# Calculated band gaps of crystals of space group Cmmm that contain oxygen

We calculated the band gaps of 15 crystals of space group Cmmm that contain oxygen with LDA (VWN) as implemented in FLEUR, and the values are collected in the table. These calculations were performed on structures previously relaxed with PBE. The mean atomic mass column was determined from the composition alone and did not depend on the calculations.

\begin{tabular}{lrr}
\hline
crystal & mean atomic mass (u) & band gap (eV) \\
\hline
NbWO4 & 57 & 0.00 \\
TaRuO4 & 58 & 0.00 \\
InSbS2O2 & 55 & 0.00 \\
NbRuO4 & 43 & 0.00 \\
TaInS2O2 & 65 & 0.00 \\
VAlO4 & 24 & 0.16 \\
VGaO4 & 31 & 0.36 \\
GeSn3O8 & 46 & 0.46 \\
TiGeO4 & 31 & 1.09 \\
ZrSiO4 & 31 & 1.28 \\
HfSiO4 & 45 & 1.70 \\
SnSiO4 & 35 & 1.71 \\
HfTiO4 & 48 & 2.01 \\
HfSnO4 & 60 & 2.01 \\
BaSrHf2O6 & 68 & 3.49 \\
\hline
\end{tabular}

The mean atomic mass and the band gap did not show any consistent trend with respect to each other in this set. The mean band gap was 2.30 eV among the 4 crystals that contain hafnium and 0.46 eV among those that did not. The calculations say nothing about whether each of these crystals can be prepared. Some have only been proposed in theory.